## Ionisation energy, electron affinity and band gap calculated for films with (010) faces

For 9 films with (010) faces, we calculated the ionisation energy, electron affinity and band gap with PBEsol, using SIESTA 5.4.2. The results are collected in the table below. The crystal structures had been relaxed with r2SCAN before these calculations.

```
crystal           crystal structure    film  ionisation energy (eV)  electron affinity (eV)  band gap (eV)
Sc2AlIn3N6(010)                C2/m   9.6 Å                    3.80                     3.4            0.4
SrSnS2(010)                  P2_1/c   5.8 Å                    3.83                     2.1            1.7
Zn2CdHg2Te5(010)               Imm2   4.5 Å                    5.12                     3.2            1.9
AlGaAsP(010)                     Cm  11.8 Å                    5.19                     4.2            1.0
Zn5TeSeS3(010)                 Imm2   3.9 Å                    5.24                     3.0            2.2
AlGa2As2P(010)                   Cm   5.9 Å                    5.25                     4.9            0.4
AlGa2As3(010)                Cmc2_1   3.5 Å                    5.41                     3.2            2.2
ZrHfO4(010)                      Pc  15.1 Å                    6.88                     3.4            3.5
HfO2(010)                    Pca2_1  15.0 Å                    6.99                     3.3            3.7
```

The band gap and the ionisation energy broadly rise together: a larger band gap usually goes with a higher ionisation energy. Compared with AlGa2As2P(010), Zn2CdHg2Te5(010) has a larger band gap (1.9 eV versus 0.4 eV) but an ionisation energy that is lower (5.12 eV versus 5.25 eV), contrary to the general tendency. Taking only the 4 crystals that contain aluminium, the mean band gap comes to 1.0 eV. Over all other entries it is 2.6 eV.